## Crystals that contain silicon: computed Young's modulus, volume per atom, Poisson's ratio and Debye temperature

This table lists the Young's modulus, volume per atom, Poisson's ratio and Debye temperature of 8 crystals that contain silicon. All values were calculated with SevenNet-0 in SevenNet.

| crystal | structure | Young's modulus (GPa) | volume per atom (Å³) | Poisson's ratio | elastic Debye temperature (K) |
|---|---|---|---|---|---|
| VWSiN | Pmm2 | 136.97 | 12.537 | 0.42 | 333.87 |
| HfTiW2Si4 | Pmm2 | 131.94 | 15.595 | 0.39 | 302.83 |
| VCr5Si2 | P-4m2 | 153.63 | 11.730 | 0.38 | 432.80 |
| Zn2CdCo6Si3 | Cmmm | 149.46 | 12.037 | 0.37 | 386.46 |
| Hf2SiSnO8 | I-4m2 | 167.09 | 12.169 | 0.36 | 426.38 |
| Ag2HgSiTeSe2O | Cm | 23.84 | 25.764 | 0.35 | 137.22 |
| Mg2Si | antifluorite | 57.49 | 21.470 | 0.32 | 397.87 |
| Si9Ge | R3m | 117.49 | 20.682 | 0.28 | 505.91 |

The volume per atom and the Young's modulus mostly move in opposite directions here. Where the volume per atom is larger, the Young's modulus is usually lower. The tendency does not always hold. For Hf2SiSnO8 the volume per atom is 12.169 Å³, for VCr5Si2 it is 11.730 Å³. The Young's modulus of Hf2SiSnO8 is 167.09 GPa, which is higher than the 153.63 GPa of VCr5Si2. Of all crystals here, Ag2HgSiTeSe2O has the largest volume per atom: 25.764 Å³. VCr5Si2 has the smallest volume per atom: 11.730 Å³.